# Silicon-doped crystals: substitution energy and change in volume per atom

This table holds substitution energy and change in volume per atom for 10 silicon-doped crystals, all calculated in VASP 6.6.1 at the PBE level.

```
crystal,crystal structure,defect,substitution energy (eV),change in volume (%)
CaPd2Ge2,I4/mmm,"Si-doped, −1.5% biaxial strain in the (001) plane, cell of 25 atoms",-0.25,-0.641
SrAuAs,Cmcm,"Si-doped, +3% biaxial strain in the (10-10) plane, cell of 24 atoms",0.73,-0.957
Ga6AsP5,R3,"Si-doped, cell of 24 atoms",1.35,-0.384
Al2GaP3,P3m1,"Si-doped, cell of 24 atoms",1.76,-1.081
BP,zinc blende,"Si-doped, cell of 54 atoms",1.78,0.272
AlGaAg2Te4,I-4,"Si-doped, cell of 32 atoms",1.83,0.522
NbN,I4_1md,"Si-doped, cell of 36 atoms",4.83,2.983
BN,zinc blende,"Si-doped, cell of 54 atoms",5.09,2.304
YSc4N5,R-3m,"Si-doped, cell of 30 atoms",5.91,4.431
ScN,I4/mmm,"Si-doped, −3% biaxial strain in the (001) plane, cell of 32 atoms",7.96,2.363
```

At the top of the substitution energy range is Si-doped ScN with 7.96 eV. At the bottom is Si-doped CaPd2Ge2 with -0.25 eV. As a rule, the change in volume per atom is larger in crystals whose substitution energy is higher.

Si-doped Al2GaP3 and Si-doped CaPd2Ge2 break the pattern. Substitution energy: 1.76 eV for Si-doped Al2GaP3, -0.25 eV for Si-doped CaPd2Ge2. Change in volume per atom: -1.081 % for Si-doped Al2GaP3, -0.641 % for Si-doped CaPd2Ge2, so the change in volume per atom of Si-doped Al2GaP3 is smaller. Averaged over the 4 crystals that contain nitrogen, substitution energy is 5.95 eV. Over the remaining crystals it is 1.20 eV. All defects are neutral. Their energies refer to atoms exchanged with the pure elements.